### Crystals of three elements: formation energy, minimum direct gap and mean nearest-neighbour distance

The table below gives the formation energy, minimum direct gap and mean nearest-neighbour distance of 13 crystals of three elements, calculated with vdW-DF-cx in SIESTA. The mean atomic mass in the table is not a calculated result. It follows directly from the chemical formula.

| crystal | structure | formation energy (eV/atom) | mean atomic mass (u) | minimum direct gap (eV) | mean nearest-neighbour distance (Å) |
|---|---|---|---|---|---|
| LaGaO3 | cubic perovskite | -2.882 | 51.3 | 3.57 | 2.107 |
| MgGeAs2 | Pna2_1 | -0.243 | 61.7 | 0.61 | 2.505 |
| Y3InN4 | R-3m | -1.675 | 54.7 | 1.45 | 2.407 |
| LiAlF4 | P-43m | -3.295 | 18.3 | 7.23 | 1.752 |
| WTeSe | P-3m1 | -0.215 | 130.1 | 1.30 | 2.630 |
| CsPbBr3 | cubic perovskite | -1.651 | 116.0 | 1.61 | 3.205 |
| MgPbO2 | P4/nmm | -1.785 | 65.9 | 1.65 | 2.182 |
| GaInSe2 | P-6m2 | -0.530 | 85.6 | 0.41 | 2.572 |
| Sn4Se3S | Pm | -0.574 | 93.0 | 0.65 | 2.765 |
| GeSnO2 | P4mm | -1.280 | 55.8 | 1.74 | 2.154 |
| GaInTe2 | P-6m2 | -0.299 | 109.9 | 0.29 | 2.706 |
| GaIn3S6 | R3 | -0.682 | 60.7 | 0.35 | 2.517 |
| MgSiP2 | Pna2_1 | -0.407 | 28.6 | 1.88 | 2.331 |

Of all the crystals listed, CsPbBr3 has the largest mean nearest-neighbour distance (3.205 Å) and LiAlF4 the smallest (1.752 Å). On the whole, mean nearest-neighbour distance and mean atomic mass move in the same direction here. Crystals with a larger mean nearest-neighbour distance mostly show a higher mean atomic mass. Y3InN4 and MgPbO2 run against this: Y3InN4 has the larger mean nearest-neighbour distance (2.407 Å against 2.182 Å), yet its mean atomic mass is lower (54.7 u against 65.9 u). Sn4Se3S and WTeSe form another exception. Sn4Se3S has the larger mean nearest-neighbour distance (2.765 Å against 2.630 Å), yet its mean atomic mass is lower, with 93.0 u compared with 130.1 u for WTeSe.